For 7 crystals of space group Amm2, the table gives the volume per atom and density as obtained from PET-OMAD-S calculations carried out with UPET 0.3.1. The mean atomic mass is simply obtained from the formula, whereas the other values come from the calculations.

```
crystal,volume per atom (Å³),density (g/cm³),mean atomic mass (u)
BaBC7,12.9,3.323,26
Si4Ge3C,18.0,3.944,43
AlB3Sb4,20.5,5.529,68
PtPN3,16.0,5.574,54
Hg4TeSe2S,29.4,7.919,140
In2Cu3Sb,18.1,8.294,90
HfTiGe2,17.0,9.087,93
```

On the whole, the mean atomic mass is higher where the volume per atom is larger. An exception is found in AlB3Sb4 and HfTiGe2, where the crystal with the larger volume per atom, AlB3Sb4 (20.5 Å³ against 17.0 Å³), has the lower mean atomic mass, 68 u against 93 u. Si4Ge3C and In2Cu3Sb have nearly the same volume per atom (18.0 Å³ and 18.1 Å³), but clearly different values of mean atomic mass, 43 u and 90 u.